For this table we took 14 crystals of space group P3m1 and ran PBE+D3 calculations in CP2K 2026.2 to get their mean nearest-neighbour distance and density. The mean atomic mass was simply worked out from each formula and was not part of the calculated results.

\begin{tabular}{lrrr}
\hline
crystal & mean atomic mass (u) & mean nearest-neighbour distance (Å) & density (g/cm³) \\
\hline
AlB2AsP2 & 31 & 2.03 & 3.4 \\
ZnSnN2 & 53 & 2.07 & 6.2 \\
Zn2SeS & 60 & 2.36 & 4.7 \\
Al6AsP5 & 33 & 2.38 & 2.6 \\
ZnCd2S3 & 64 & 2.44 & 4.6 \\
Al2GaAs3 & 58 & 2.47 & 4.1 \\
Ga4TeSe3 & 80 & 2.49 & 5.0 \\
AlTlAsP & 84 & 2.51 & 5.5 \\
Zn2TeSe & 84 & 2.52 & 5.4 \\
ZnCdSe2 & 84 & 2.52 & 5.4 \\
Al2SbAs & 63 & 2.53 & 3.9 \\
Cd2Hg2TeS3 & 106 & 2.59 & 6.3 \\
Cd2TeSe & 108 & 2.71 & 5.6 \\
HgPbTe2 & 166 & 2.92 & 6.7 \\
\hline
\end{tabular}

There was a rough trend: a larger mean nearest-neighbour distance tended to come with a higher mean atomic mass. Take Al2SbAs and AlTlAsP. Al2SbAs had a larger mean nearest-neighbour distance (2.53 Å vs. 2.51 Å) but a lower mean atomic mass (63 u vs. 84 u), which went against the trend. Of all the crystals, HgPbTe2 had the largest mean nearest-neighbour distance, 2.92 Å, and AlB2AsP2 had the smallest mean nearest-neighbour distance, 2.03 Å.

We should keep in mind that calculations of this kind do not settle whether all of these crystals can be made. Some are known only on paper.